## Density of states near the Fermi level and lattice parameter b for crystals of space group Pm that contain sulfur

This table holds calculated density of states near the Fermi level and lattice parameter b of 10 crystals of space group Pm that contain sulfur. Method: PBE+D3(BJ), program: VASP.

| crystal | DOS within 0.2 eV of the Fermi level (states/eV per atom) | b (Å) |
|---|---|---|
| ReMoSeS3 | 0.454 | 3.143 |
| Hf2Te2SeS | 0.197 | 3.764 |
| TaMoS4 | 0.440 | 3.233 |
| ReWS4 | 0.450 | 3.129 |
| HfTaSe2S2 | 0.342 | 3.501 |
| TaAlSe2S2 | 0.192 | 3.438 |
| NbWS4 | 0.440 | 3.227 |
| ZrSnSe2S2 | 0.170 | 3.700 |
| TaMoSe2S2 | 0.536 | 3.300 |
| HfPtTe2S2 | 0.192 | 3.764 |

The highest density of states near the Fermi level belongs to TaMoSe2S2 (0.536 states/eV per atom), the lowest to ZrSnSe2S2 (0.170 states/eV per atom). Crystals with a larger lattice parameter b mostly have a lower density of states near the Fermi level. TaMoSe2S2 does not fit this trend. Its lattice parameter b is larger than that of ReWS4 (3.300 Å against 3.129 Å), yet its density of states near the Fermi level is higher (0.536 states/eV per atom against 0.450 states/eV per atom).